Calculated bulk modulus, Poisson's ratio and Young's modulus of crystals of space group Pmc2_1

This table covers 12 crystals of space group Pmc2_1. The bulk modulus, Poisson's ratio and Young's modulus shown for each were computed with PBE, and the runs were done in VASP.

| crystal | bulk modulus (GPa) | Poisson's ratio | Young's modulus (GPa) |
|---|---|---|---|
| Ga2PN | 108 | 0.246 | 164.75 |
| ZnCdSe2 | 50 | 0.329 | 51.36 |
| ZnCdTe2 | 39 | 0.313 | 43.92 |
| Al2PN | 122 | 0.271 | 167.73 |
| SrMgC2O6 | 64 | 0.334 | 64.42 |
| NbAl3Pt2 | 160 | 0.391 | 104.19 |
| Al2SbAs | 57 | 0.261 | 82.07 |
| NiIrSi2 | 185 | 0.316 | 202.48 |
| In2PN | 82 | 0.305 | 96.23 |
| MgZnSe2 | 50 | 0.327 | 52.43 |
| Ti2NiPtSi2 | 180 | 0.263 | 256.02 |
| CdZnS2 | 61 | 0.331 | 61.74 |

As a rule, the bulk modulus is higher where the Young's modulus is higher, with some exceptions. One exception is Ga2PN, with a Young's modulus of 164.75 GPa and a bulk modulus of 108 GPa, compared with NbAl3Pt2, with a Young's modulus of 104.19 GPa and a bulk modulus of 160 GPa. Its Young's modulus is higher, but its bulk modulus is lower. Taking only the 4 crystals that contain zinc, the mean bulk modulus is 50 GPa. The remaining crystals average 120 GPa. Along Al2PN 122 GPa, Ga2PN 108 GPa, In2PN 82 GPa, where one element moves down its group and the rest stays the same, the bulk modulus goes down at every step. The bulk modulus spans from 39 GPa for ZnCdTe2 to 185 GPa for NiIrSi2.